We calculate the maximum shift of a host atom and defect formation energy of 10 lithium interstitials with SevenNet-l3i5, running SevenNet, and collect the results in this table.

```
crystal    crystal structure                                                                      defect  max. shift of a host atom (Å)  defect formation energy (eV)
MgO                     R-3m  Li interstitial, −2.4% biaxial strain in the (111) plane, cell of 33 atoms                           0.23                         4.391
Sc5InN6                P-3m1                                           Li interstitial, cell of 37 atoms                           0.26                         2.012
Si5SnC6                 P3m1                                           Li interstitial, cell of 49 atoms                           0.16                         1.339
Ba2LaTaO6                R-3                                           Li interstitial, cell of 31 atoms                           0.58                         1.070
Li                       hcp                                           Li interstitial, cell of 49 atoms                           0.49                         0.605
Sc2AlGaO6                 R3                                           Li interstitial, cell of 41 atoms                           0.34                         0.233
Si4Ge5Sn                 R3m                                           Li interstitial, cell of 31 atoms                           0.12                        -0.063
Si3N4                 P6_3/m                                           Li interstitial, cell of 29 atoms                           0.07                        -0.486
Si2GeO6                   C2                                           Li interstitial, cell of 37 atoms                           0.18                        -1.044
Li2TaNbO6                 R3                                           Li interstitial, cell of 41 atoms                           0.43                        -1.279
```

The table's highest defect formation energy belongs to the Li interstitial in MgO (4.391 eV), its lowest to the Li interstitial in Li2TaNbO6 (-1.279 eV). In these data, the maximum shift of a host atom does not follow the defect formation energy in any clear way. Neutral defects only: the energies count atoms as exchanged with the pure elements.